### Crystals of three elements and their calculated electronic permittivity and bulk modulus

Calculations with PBEsol in Quantum ESPRESSO 7.5 give the electronic permittivity and bulk modulus for the 10 crystals of three elements in the table below.

| crystal | electronic relative permittivity | bulk modulus (GPa) |
|---|---|---|
| AlInF6 (R-3) | 2.166 | 24.65 |
| Na4H3F (Pm-3m) | 2.803 | 29.50 |
| BaPb3F8 (Pm-3m) | 3.128 | 72.53 |
| MgCd2F6 (P-3m1) | 2.671 | 107.36 |
| ScAlN2 (P3m1) | 5.923 | 162.35 |
| MgSiN2 (I-42d) | 4.516 | 178.60 |
| TiZnO3 (R-3) | 5.874 | 190.68 |
| ScInN2 (C2/m) | 9.610 | 193.09 |
| AlInO3 (R-3c) | 4.554 | 196.86 |
| TiSi3C4 (Amm2) | 10.367 | 203.30 |

The bulk modulus is highest for TiSi3C4, at 203.30 GPa, and lowest for AlInF6, at 24.65 GPa. As a rule of thumb, a higher electronic permittivity goes with a higher bulk modulus in this table, with some exceptions. One exception: ScAlN2 has a higher electronic permittivity than AlInO3 (5.923 against 4.554), while its bulk modulus is lower (162.35 GPa against 196.86 GPa).